For 19 crystals of space group P6/mmm, the formation energies were calculated with LDA using GPAW, and the results are collected in the table below. Mean atomic masses are included for reference. They are fixed by the composition and do not come from the calculations.

| crystal | mean atomic mass (u) | formation energy (eV/atom) |
|---|---|---|
| WSeO6 | 44.9 | −1.406 |
| RhPb | 155.1 | −0.103 |
| LaYRu6B4 | 73.1 | −0.414 |
| Al3Mo4 | 66.4 | −0.133 |
| Cs2Zn3SeN2 | 71.1 | −0.273 |
| ScAl2 | 33.0 | −0.496 |
| Ta4Al3 | 115.0 | −0.188 |
| SrGe2 | 77.6 | −0.497 |
| SrIn2 | 105.8 | −0.500 |
| ZrCo6Ge6 | 67.7 | −0.456 |
| LuYCo6B4 | 55.1 | −0.622 |
| LaZn5 | 77.6 | −0.310 |
| TaB2 | 67.5 | −0.722 |
| LaGa2 | 92.8 | −0.713 |
| Cs2Zn3TeN2 | 77.2 | −0.262 |
| LaGe2 | 94.7 | −0.700 |
| YZn5 | 69.3 | −0.337 |
| InNi | 86.8 | −0.256 |
| NaC12 | 12.9 | 0.001 |

In this table the formation energy and the mean atomic mass vary without any obvious connection to one another. Although the formation energy of ScAl2 (−0.496 eV/atom) is close to that of SrIn2 (−0.500 eV/atom), their mean atomic masses differ markedly: 33.0 u against 105.8 u.

It should be borne in mind that some of these crystals exist only on paper, as calculations such as these cannot establish whether each can be made.